## Table of band gaps for crystals that contain oxygen

For 8 crystals that contain oxygen, we worked out the band gaps. The method was r2SCAN, and the program was VASP. The table shows the values. The crystal structures were relaxed with PBEsol before these calculations. The column with the mean atomic mass needs no calculation. The formula is enough to find it.

```
crystal           band gap (eV)  mean atomic mass (u)
TiSiO4 (I-4m2)            2.487                    23
ScAlO3 (R3c)              5.355                    24
ZrTiO4 (C2/m)             3.175                    34
TiNb2WO8 (Pmmm)           0.000                    45
HfNbO4 (P-4m2)            0.000                    56
NaWO2 (R-3m)              0.000                    60
InAgW2O8 (P2)             1.545                    60
ScFeBi2O6 (C2/m)          0.000                    61
```

The 3 crystals that contain tungsten have a mean band gap of 0.515 eV. For the rest, the mean is 2.203 eV. The mean atomic mass and the band gap tend to move in opposite directions. A crystal with a higher mean atomic mass usually has a smaller band gap. InAgW2O8 does not fit the trend when compared with TiNb2WO8. It has the higher mean atomic mass of the two (60 u and 45 u). However, its band gap is larger (1.545 eV and 0.000 eV).